Computed maximum gap near the Fermi level, outward shift of the neighbours and maximum atomic spin moment for point defects in crystals that contain chlorine

The table lists the maximum gap near the Fermi level, outward shift of the neighbours and maximum atomic spin moment of 15 point defects in crystals that contain chlorine. All values were calculated with PBEsol in Quantum ESPRESSO 7.5.

```
crystal,crystal structure,defect,max. gap near the Fermi level (eV),mean outward shift of neighbours (Å),max. spin moment of an atom (μB)
Li3ClO,Pm-3m,"Cl vacancy, cell of 39 atoms",2.4,-0.010,0.01
NaMnCl3,R-3,"Cl vacancy, cell of 29 atoms",1.5,0.298,4.21
Na3ClO,Pm-3m,"Na vacancy, cell of 34 atoms",2.2,0.072,0.31
Pb2BrClF2,P4mm,"Pb-on-Br antisite, cell of 24 atoms",1.7,-0.002,0.18
K2PdCl4,P4/mmm,"K vacancy, cell of 27 atoms",1.5,0.063,0.12
CsKHCl,P4mm,"H vacancy, cell of 31 atoms",2.0,0.714,0.02
Na6S2ClO8F,Fm-3m,"S vacancy, cell of 35 atoms",2.2,-0.220,1.33
Sr3AsCl3,Pm-3m,"Cl vacancy, cell of 27 atoms",0.8,0.032,0.03
SrCl2,fluorite,"Cl vacancy, cell of 23 atoms",4.0,-0.012,0.03
Ba2CuClO2,R-3m,"Cl vacancy, cell of 23 atoms",1.1,0.004,0.01
BaCl2,Pnma,"Cl vacancy (12-fold site), cell of 23 atoms",4.0,-0.056,0.04
CaCl2,fluorite,"Cl vacancy, cell of 23 atoms",3.9,-0.009,0.04
K4NaCl5,C2/m,"K vacancy (site 2 of 2), cell of 29 atoms",5.1,0.131,0.12
Mg3H2Cl4,I4/mmm,"Mg vacancy (4-fold site), cell of 35 atoms",3.8,0.430,0.10
Cs2BrCl,P4/mmm,"Cl vacancy, +1.2% biaxial strain in the (001) plane, cell of 31 atoms",3.7,0.042,0.02
```

Sorting by outward shift of the neighbours leaves the maximum gap near the Fermi level scattered without a visible pattern.